**Calculated longitudinal speed of sound and elastic constant C44, crystals of space group R3m that contain selenium**

The longitudinal speed of sound and elastic constant C44 given here for 6 crystals of space group R3m that contain selenium came from MACE-MPA-0+D3(BJ) calculations run in MACE.

```
crystal     longitudinal speed of sound (km/s)  C44 (GPa)
NbAu3Te3Se                                2.43         16
NbAg3Te3Se                                2.66         14
ZnHgTeSe                                  3.08         12
NbCu3Te3Se                                3.19         22
MgZnSe2                                   4.46         17
ZnAl4As4Se                                5.66         29
```

The elastic constant C44 was highest for ZnAl4As4Se and lowest for ZnHgTeSe, with values of 29 GPa and 12 GPa. Where the longitudinal speed of sound was higher, the elastic constant C44 was mostly higher too. Not every pair followed it. ZnHgTeSe had a higher longitudinal speed of sound than NbAu3Te3Se (3.08 km/s against 2.43 km/s), but an elastic constant C44 of 12 GPa, which was lower than the 16 GPa of NbAu3Te3Se. Along NbCu3Te3Se 22 GPa, NbAg3Te3Se 14 GPa, NbAu3Te3Se 16 GPa, one element moved down its group while the others stayed the same, and the elastic constant C44 did not move steadily either way.